Calculated lattice parameter b and maximum zone-centre phonon frequency without LO shift of crystals of space group Cmc2_1 that contain nitrogen

For 7 crystals of space group Cmc2_1 that contain nitrogen, the lattice parameter b and maximum zone-centre phonon frequency without LO shift were determined by calculation. The method was PBE and the code was VASP.

\begin{tabular}{lrr}
\hline
crystal & b (Å) & max. phonon at Γ, no LO shift (cm⁻¹) \\
\hline
Al3PN2 & 5.800 & 648.5 \\
Al2InN3 & 5.654 & 696.8 \\
ScAl2N3 & 5.682 & 704.8 \\
Al2GaN3 & 5.465 & 706.1 \\
Ti2N2O & 6.053 & 847.5 \\
Ge2N2O & 5.839 & 856.1 \\
Si2N2O & 5.548 & 1041.3 \\
\hline
\end{tabular}

Of the crystals considered, Si2N2O has the highest maximum zone-centre phonon frequency without LO shift, at 1041.3 cm⁻¹, whereas Al3PN2 has the lowest, at 648.5 cm⁻¹. No clear relationship between the lattice parameter b and the maximum zone-centre phonon frequency without LO shift emerges from this table. The 3 crystals that contain oxygen have a mean maximum zone-centre phonon frequency without LO shift of 915.0 cm⁻¹, compared with 689.0 cm⁻¹ for the remainder.